The table lists the calculated elastic constant C13, maximum zone-centre phonon frequency without LO shift and elastic constant C11 of 8 crystals of three elements, obtained with PET-MAD-S 1.6 in UPET.

\begin{tabular}{lrrrr}
\hline
crystal & structure & C13 (GPa) & max. phonon at Γ, no LO shift (cm⁻¹) & C11 (GPa) \\
\hline
Pb2SbI & P4/mmm & 13 & 101.3 & 50 \\
CdPtAs2 & R3m & 61 & 226.0 & 84 \\
Ti2P4Te & P-6m2 & 24 & 475.3 & 86 \\
MgIn2As2 & R-3m & 34 & 225.6 & 92 \\
Ga5Sb4P & I-4 & 38 & 322.6 & 92 \\
CaMgH4 & P4/mmm & 11 & 1211.1 & 94 \\
TaNb2P3 & I4/mmm & 97 & 372.0 & 249 \\
AgBO2 & I-42d & 154 & 980.5 & 338 \\
\hline
\end{tabular}

In the table, the highest maximum zone-centre phonon frequency without LO shift belongs to CaMgH4 (1211.1 cm⁻¹) and the lowest maximum zone-centre phonon frequency without LO shift to Pb2SbI (101.3 cm⁻¹). A higher elastic constant C11 mostly goes with a higher maximum zone-centre phonon frequency without LO shift. One exception is MgIn2As2, whose elastic constant C11 (92 GPa) is higher than that of Ti2P4Te (86 GPa) while its maximum zone-centre phonon frequency without LO shift (225.6 cm⁻¹) is lower than that of Ti2P4Te (475.3 cm⁻¹).